Densities of states near the Fermi level, calculated for crystals that contain titanium

The table lists the densities of states near the Fermi level of 11 crystals that contain titanium, calculated with PBE in GPAW. Structures come from an earlier relaxation with r2SCAN. Unlike the other columns, the mean atomic mass comes from the formula alone.

| crystal | structure | DOS within 0.2 eV of the Fermi level (states/eV per atom) | mean atomic mass (u) |
|---|---|---|---|
| TiTaSi2Ge2 | F222 | 0.292 | 71.7 |
| ZrHf2TiSi4 | Pm | 0.273 | 76.1 |
| TiAl2Ru3 | P4/mmm | 0.662 | 67.5 |
| TiMoN2 | P-6m2 | 0.446 | 43.0 |
| TiWSi4 | Amm2 | 0.566 | 57.3 |
| HfTiCN | P4/mmm | 0.309 | 63.1 |
| TiW | R3 | 0.912 | 115.9 |
| TiWCN | P2/m | 0.518 | 64.4 |
| Ti4AlSi3 | I4/mmm | 0.572 | 37.8 |
| ZrTi2N3 | Immm | 0.424 | 38.2 |
| TiMoSi4 | Amm2 | 0.560 | 42.7 |

Values of density of states near the Fermi level range from 0.273 states/eV per atom for ZrHf2TiSi4 to 0.912 states/eV per atom for TiW. No clear link between the mean atomic mass and the density of states near the Fermi level appears in these data. Splitting the table, the 3 crystals that contain tungsten give a mean density of states near the Fermi level of 0.665 states/eV per atom, and the rest give 0.442 states/eV per atom.